### A table of density, formation energy and volume per atom for crystals that contain zinc

For 19 crystals that contain zinc, the density, formation energy and volume per atom were calculated with MACE-MPA-0 using MACE, and the results are collected in the following table. Unlike the other columns, the mean atomic mass is not calculated but follows directly from the formula.

```
crystal,structure,mean atomic mass (u),density (g/cm³),formation energy (eV/atom),volume per atom (Å³)
Zn2Cd2HgTe5,Cm,119,5.86,-0.423,33.86
Zn5Pt3,Pmm2,114,12.85,-0.387,14.74
Nb6ZnSn,Pm-3,93,8.45,-0.070,18.21
ZnCu2SiTe4,Aem2,91,5.42,-0.139,27.98
MgZnAlCuTe4,I-4,86,4.74,-0.523,30.25
Zn2SnSe3,Immm,81,6.10,-0.394,22.08
SrZn2As2,P-3m1,74,5.31,-0.671,23.04
Zn4TeSeO2,P-42m,63,5.71,-0.877,18.17
Zn2SeS,Pmmn,60,5.61,-0.458,17.90
Zn2SeS,R-3m,60,5.60,-0.455,17.92
SrZn2Si2,Imm2,55,4.62,-0.235,19.72
MgZnSn2O4,Pmmm,49,5.92,-1.362,13.72
ZnCr6GeC2,P4/mmm,47,6.90,0.030,11.40
CaZnS2,Pmmn,42,3.52,-1.275,19.98
ZnCdCu8O10,R-3m,42,7.05,-0.654,9.97
Zn6B2C3O3,Pmm2,36,5.08,-0.114,11.62
MgZnCu2O4,Pmmm,35,5.99,-1.350,9.73
ZrZn2SiO6,R3,35,5.48,-2.418,10.48
ScZn4AlO7,P6_3/mmc,34,4.84,-2.268,11.75
```

Of all the entries, Zn2Cd2HgTe5 reaches the largest volume per atom and MgZnCu2O4 the smallest volume per atom, at 33.86 Å³ and 9.73 Å³ respectively. Where the volume per atom is larger, the mean atomic mass is mostly higher too. CaZnS2 and Zn5Pt3 run against this tendency: the volume per atom of CaZnS2 is larger (19.98 Å³ against 14.74 Å³), yet its mean atomic mass is lower (42 u against 114 u). The 4 crystals that contain tellurium have a mean volume per atom of 27.57 Å³, the others one of 15.48 Å³.